VASP 6.6.1 calculations with PBE give the minimum optical phonon frequency, volume per atom and electronic permittivity listed here for 6 crystals that contain hafnium.

```
crystal             min. optical phonon at Γ (cm⁻¹)  volume per atom (Å³)  electronic relative permittivity
ZrHfPb2O6 (R3m)                                 −64                  14.8                              5.82
BaHfTiSnO6 (F-43m)                             −130                  13.6                              6.88
Hf3Si3N8 (R3)                                    78                  11.8                              6.53
Mg2HfGeO6 (R3)                                  179                  10.8                              3.91
BaHfAl2O6 (P4/mmm)                             −223                  10.7                              5.15
HfSi2SnO8 (Pmmm)                               −258                  10.5                              4.29
```

The electronic permittivity and the volume per atom tend to rise together: a higher electronic permittivity mostly comes with a larger volume per atom. An exception: BaHfTiSnO6 has a higher electronic permittivity than ZrHfPb2O6 (6.88 against 5.82), while its volume per atom is smaller (13.6 Å³ against 14.8 Å³). The largest volume per atom belongs to ZrHfPb2O6 (14.8 Å³), the smallest to HfSi2SnO8 (10.5 Å³). PBE tends to overestimate volumes slightly, so the densities here are likely slightly too low. Where the table shows a negative frequency, the mode is imaginary. The structure in this form is then not stable.